For 9 crystals of three elements, the minimum direct gap and effective hole mass were calculated with TPSS using Quantum ESPRESSO and are given below. The structures used here had been relaxed with r2SCAN in a previous step. The mean atomic mass is not a calculated result but follows directly from the formula.

| crystal | minimum direct gap (eV) | hole mass (mₑ) | mean atomic mass (u) |
|---|---|---|---|
| ZrSiC2 (P6_3mc) | 0.745 | 0.244 | 35.8 |
| TiSiC2 (P3m1) | 1.087 | 0.378 | 25.0 |
| B2PN (P3m1) | 1.218 | 0.342 | 16.7 |
| Na2AgI3 (P-3m1) | 2.692 | 0.938 | 89.1 |
| RbKH2 (P4/mmm) | 3.312 | 1.045 | 31.6 |
| ZnSiN2 (Pna2_1) | 3.761 | 1.161 | 30.4 |
| LaTaO4 (P2/c) | 4.381 | 1.906 | 64.0 |
| Al2BN3 (P3m1) | 4.664 | 0.812 | 17.8 |
| HfSiO4 (I4_1/amd) | 6.068 | 2.342 | 45.1 |

In general, the minimum direct gap is larger where the effective hole mass is larger. The tendency fails for RbKH2 and Al2BN3. Although RbKH2 has the larger effective hole mass, 1.045 mₑ against 0.812 mₑ, its minimum direct gap of 3.312 eV is smaller than the 4.664 eV of Al2BN3. The effective hole mass ranges from 0.244 mₑ for ZrSiC2 to 2.342 mₑ for HfSiO4.